### Crystals that contain gallium, computed density of states near the Fermi level and formation energy

This table covers 7 crystals that contain gallium. The columns give density of states near the Fermi level and formation energy, calculated with PBEsol in VASP. The column for mean atomic mass is not a result of the calculations. It is taken from the formula.

| crystal | structure | DOS within 0.2 eV of the Fermi level (states/eV per atom) | mean atomic mass (u) | formation energy (eV/atom) |
|---|---|---|---|---|
| LaGaIn | P-6m2 | 0.6 | 107.82 | −0.587 |
| Al3Ga3Au2 | P-4m2 | 0.3 | 85.51 | −0.083 |
| LaZn2GaAs | P4/nmm | 0.3 | 82.86 | −0.529 |
| AlGaB2Sb4 | Pmm2 | 0.3 | 75.67 | 0.630 |
| GaSe | P6_3/mmc | 0.4 | 74.35 | −0.311 |
| Ga3AsN2 | Imm2 | 0.1 | 52.02 | −0.302 |
| K2Ga2TeSO2 | Pmm2 | 0.2 | 51.16 | −1.120 |

LaGaIn has the highest density of states near the Fermi level in the table, 0.6 states/eV per atom. The lowest density of states near the Fermi level belongs to Ga3AsN2, with 0.1 states/eV per atom. Where the mean atomic mass is higher, the density of states near the Fermi level is mostly higher too. Compare Al3Ga3Au2 and GaSe. For Al3Ga3Au2, the mean atomic mass is 85.51 u, for GaSe it is 74.35 u. So the mean atomic mass of Al3Ga3Au2 is higher. But the density of states near the Fermi level of Al3Ga3Au2, 0.3 states/eV per atom, is lower than that of GaSe, 0.4 states/eV per atom.